For 6 crystals that contain tantalum I computed the minimum direct gaps with HSE06 in Quantum ESPRESSO 7.5. The table gives the results. The geometries used here had been relaxed with r2SCAN in advance. Only the mean atomic mass is not a calculated quantity here, since it follows from the formula.

\begin{tabular}{lrr}
\hline
crystal & minimum direct gap (eV) & mean atomic mass (u) \\
\hline
YTaO4 (Cmmm) & 3.934 & 55.64 \\
TaVO5 (P2\_1/m) & 3.195 & 44.56 \\
TaCuS3 (Pnma) & 1.088 & 68.14 \\
Ca2LaTaO6 (C2/m) & 4.830 & 49.60 \\
TaVO5 (Pmc2\_1) & 3.150 & 44.56 \\
ScTaO4 (Cmmm) & 3.767 & 48.32 \\
\hline
\end{tabular}

The minimum direct gap ranges from 1.088 eV for TaCuS3 to 4.830 eV for Ca2LaTaO6. In this table I see no clear relation between the minimum direct gap and the mean atomic mass.